Calculated maximum atomic spin moments of crystals that contain cobalt

The table lists the maximum atomic spin moments of 6 crystals that contain cobalt, calculated with LDA in VASP 6.6.1. Mean atomic masses are obtained from the formulas, independently of any calculation.

| crystal | structure | max. spin moment of an atom (μB) | mean atomic mass (u) |
|---|---|---|---|
| Co5AuSn6 | P-3m1 | 0.0 | 100.32 |
| La4Mn3Co5Ge4 | R3m | 1.7 | 81.60 |
| La4Mn7CoGe4 | R3m | 0.8 | 80.60 |
| Co7Ge4 | P-6m2 | 0.5 | 63.91 |
| SrCoO2 | P3_121 | 2.2 | 44.64 |
| CdCoF4 | P4/mmm | 2.6 | 41.22 |

The maximum atomic spin moment ranges from 0.0 μB for Co5AuSn6 to 2.6 μB for CdCoF4. A larger maximum atomic spin moment generally goes with a lower mean atomic mass. La4Mn3Co5Ge4 and Co7Ge4 run against this tendency. La4Mn3Co5Ge4 has the larger maximum atomic spin moment, 1.7 μB against 0.5 μB, but its mean atomic mass, 81.60 u, is higher than the 63.91 u of Co7Ge4.